Calculated density and mean nearest-neighbour distance for crystals of space group Cc

The table below lists the density and mean nearest-neighbour distance of 8 crystals of space group Cc, all calculated with PET-MAD-S 1.6+D3(BJ) in UPET 0.3.1.

```
crystal	density (g/cm³)	mean nearest-neighbour distance (Å)
HfGeN2O	5.846	1.8178
ScAlInN3	4.830	1.9670
AlCuSeS	4.280	2.2921
AlAuSeS	6.245	2.3201
AlAgSeS	4.558	2.3537
Al2GaP3	2.978	2.3548
Hg4Se3S	8.326	2.4497
GaInSb2	5.661	2.6884
```

Among these crystals, no consistent link between the density and the mean nearest-neighbour distance stands out.